The table below lists the density of states near the Fermi level and defect formation energy of 13 nitrogen vacancies, all calculated with PBE in Quantum ESPRESSO 7.5.

| crystal | crystal structure | defect | DOS within 0.4 eV of the Fermi level (states/eV per atom) | defect formation energy (eV) |
|---|---|---|---|---|
| ZrN | Cmcm | N vacancy, +2.25% biaxial strain in the (10-10) plane, cell of 31 atoms | 0.343 | −0.193 |
| WMoN2 | P3m1 | N vacancy (site 4 of 4), cell of 31 atoms | 0.417 | 1.325 |
| TaWN2 | P3m1 | N vacancy (next to 3 Ta and 1 W), +0.8% biaxial strain in the (0001) plane, cell of 31 atoms | 0.479 | 1.326 |
| ZrTiVN3 | P3m1 | N vacancy (next to 3 V and 3 Zr), cell of 23 atoms | 0.501 | 1.802 |
| Ti4NbN5 | C2/m | N vacancy (next to 2 Nb and 4 Ti), cell of 29 atoms | 0.451 | 2.136 |
| HfNbCN | P3m1 | N vacancy, cell of 35 atoms | 0.235 | 2.252 |
| ZrTiN2 | R-3m | N vacancy (next to 6 Ti), cell of 31 atoms | 0.386 | 2.447 |
| Ti2CN | P4/mmm | N vacancy, cell of 31 atoms | 0.305 | 2.684 |
| Zr2HfN3 | P-3m1 | N vacancy (site 3 of 3), cell of 35 atoms | 0.324 | 3.047 |
| HfN | rock salt | N vacancy, cell of 31 atoms | 0.328 | 3.062 |
| Zr3CN2 | P-3m1 | N vacancy, cell of 23 atoms | 0.310 | 3.127 |
| Ti4Cr2CN | P-3m1 | N vacancy, cell of 31 atoms | 0.813 | 3.568 |
| HfTiN | Cmmm | N vacancy (next to 2 Hf and 4 Ti), cell of 23 atoms | 0.584 | 3.974 |

The defect formation energy ranges from −0.193 eV for the N vacancy in ZrN up to 3.974 eV for the N vacancy in HfTiN. Do not look for a trend between the defect formation energy and the density of states near the Fermi level here, because the table does not show one.

Keep in mind that the defects are neutral and that their energies assume atoms are exchanged with the pure elements.